# Films with (110) faces, electron affinity, minimum direct gap, surface energy and ionisation energy

For 9 films with (110) faces we now have electron affinity, minimum direct gap, surface energy and ionisation energy, calculated at the PBEsol level in SIESTA. They are all in the table.

| crystal | crystal structure | film | electron affinity (eV) | minimum direct gap (eV) | surface energy (J/m²) | ionisation energy (eV) |
|---|---|---|---|---|---|---|
| CdF2(110) | fluorite | 3.9 Å | 4.56 | 3.28 | 0.6 | 7.8 |
| GaAgSe2(110) | I-42d | 4.2 Å | 3.67 | 2.41 | 0.3 | 5.9 |
| ZnO(110) | zinc blende | 8.1 Å | 4.36 | 1.47 | 1.3 | 5.8 |
| GaCuSe2(110) | I-42d | 3.9 Å | 3.70 | 1.94 | 0.4 | 5.6 |
| Cs2NaScI6(110) | Fm-3m | 8.4 Å | 3.14 | 2.45 | 0.2 | 5.6 |
| AlAs(110) | zinc blende | 8.0 Å | 4.24 | 1.60 | 0.8 | 5.3 |
| ScPdSb(110) | half-Heusler | 4.4 Å | 3.30 | 0.68 | 1.4 | 3.9 |
| ScAlN2(110) | P4/mmm | 12.9 Å | 2.41 | 1.13 | 1.3 | 3.5 |
| BaTe(110) | rock salt | 12.3 Å | 1.98 | 1.47 | 0.6 | 3.5 |

Surface energy and minimum direct gap tend to move in opposite directions here: where the surface energy is higher, the minimum direct gap is mostly smaller. Not every pair follows it. For CdF2(110) the surface energy is 0.6 J/m² and for GaAgSe2(110) it is 0.3 J/m², but the minimum direct gap of CdF2(110) (3.28 eV) is larger than that of GaAgSe2(110) (2.41 eV).